# Films that contain nitrogen: minimum direct gap, electron affinity and ionisation energy

This table covers 7 films that contain nitrogen. It shows minimum direct gap, electron affinity and ionisation energy. Each value is an rSCAN result from VASP 6.6.1. The structures were relaxed beforehand with r2SCAN, a different method.

| crystal | crystal structure | film | minimum direct gap (eV) | electron affinity (eV) | ionisation energy (eV) |
|---|---|---|---|---|---|
| GaB2N3(100) | Imm2 | 4.1 Å | 1.50 | 4.51 | 5.89 |
| Si2SnN4(010) | P2_1/m | 7.6 Å | 0.29 | 5.54 | 5.83 |
| AlBN2(11-20) | R3m | 5.7 Å | 3.28 | 2.45 | 5.57 |
| InN(10-10) | wurtzite | 12.4 Å | 0.35 | 4.97 | 5.32 |
| AlB3P2N2(010) | Cm | 7.6 Å | 1.28 | 4.01 | 5.04 |
| ScAlN2(11-20) | R3m | 11.5 Å | 2.28 | 2.06 | 4.31 |
| Ca2BrN(11-20) | R-3m | 7.3 Å | 1.51 | 1.71 | 3.19 |

Of all the crystals here, Si2SnN4(010) has the largest electron affinity. Its value is 5.54 eV. The smallest electron affinity is that of Ca2BrN(11-20), 1.71 eV. As a rule, a larger electron affinity goes with a smaller minimum direct gap. Some crystals may not follow it.

AlBN2(11-20) goes against this. Its electron affinity is larger than that of Ca2BrN(11-20), 2.45 eV against 1.71 eV. Yet its minimum direct gap is larger: 3.28 eV against 1.51 eV. Split the table in two. The 3 crystals that contain aluminium average 2.84 eV in electron affinity, the others 4.18 eV.